Calculations with PBEsol in VASP 6.6.1 gave the density, mean nearest-neighbour distance and band gap of 12 crystals that contain potassium, which the table reports. The column of mean atomic mass is derived from the formula alone.

| crystal | structure | density (g/cm³) | mean nearest-neighbour distance (Å) | mean atomic mass (u) | band gap (eV) |
|---|---|---|---|---|---|
| KIn6Au4 | P-6m2 | 10.059 | 2.89 | 137.81 | 0.0 |
| KRh2P2 | I4/mmm | 5.245 | 2.53 | 61.37 | 0.0 |
| K2PbIF6 | Fm-3m | 3.808 | 2.46 | 52.63 | 0.0 |
| KPtS6I | P-31c | 3.799 | 2.46 | 61.49 | 0.2 |
| KSb | P2_1/c | 3.562 | 3.19 | 80.43 | 0.7 |
| CsKPO3F | Pnma | 3.543 | 1.93 | 38.57 | 4.7 |
| K2PdBr3Cl | Amm2 | 3.427 | 2.62 | 65.68 | 1.2 |
| RbKBr2 | P4/mmm | 3.118 | 3.36 | 71.09 | 4.2 |
| KNaMnF4 | I4mm | 2.983 | 2.15 | 27.57 | 1.6 |
| K2CaF4 | I4/mmm | 2.515 | 2.29 | 27.75 | 6.0 |
| K4H3Br | Pm-3m | 1.784 | 3.03 | 29.91 | 3.1 |
| KLiO | I4/mmm | 1.762 | 2.09 | 20.68 | 1.6 |

As a tendency, the crystals with the larger band gaps have the lower densities. CsKPO3F and KLiO depart from this tendency. The band gap of CsKPO3F is larger (4.7 eV against 1.6 eV), but its density is higher (3.543 g/cm³ against 1.762 g/cm³).